Table: Fermi velocity and density of states near the Fermi level of crystals of space group R-3m

This table holds the calculated Fermi velocity and density of states near the Fermi level of 16 crystals of space group R-3m. The calculations were done in GPAW 26.7.0 at the PBE level.

```
crystal,mean Fermi velocity (×10⁵ m/s),DOS within 0.2 eV of the Fermi level (states/eV per atom)
IrMo,6.2,0.834
MgZnTe2,4.3,0.277
ZrTiGe2,3.7,0.270
Nb2CO,7.1,0.298
KTiS2,2.0,0.445
AlInTe2,6.8,0.195
WMo3,7.3,0.589
PtTe,7.7,0.474
ZnHgSe2,4.7,0.410
AlAuTe2,7.2,0.452
Hg2PBr,6.2,0.318
HfTiC2,5.8,0.148
AlPt,9.7,0.269
In2TeS,6.9,0.520
ZrMoSi2,3.2,0.662
NiPd,2.8,1.604
```

The highest density of states near the Fermi level in the table belongs to NiPd, with 1.604 states/eV per atom, and the lowest to HfTiC2, with 0.148 states/eV per atom. If you sort the crystals by density of states near the Fermi level, the Fermi velocity does not rise or fall in any clear pattern. Although KTiS2 and AlAuTe2 are close in density of states near the Fermi level, at 0.445 states/eV per atom and 0.452 states/eV per atom, their Fermi velocity is quite different (2.0 ×10⁵ m/s and 7.2 ×10⁵ m/s).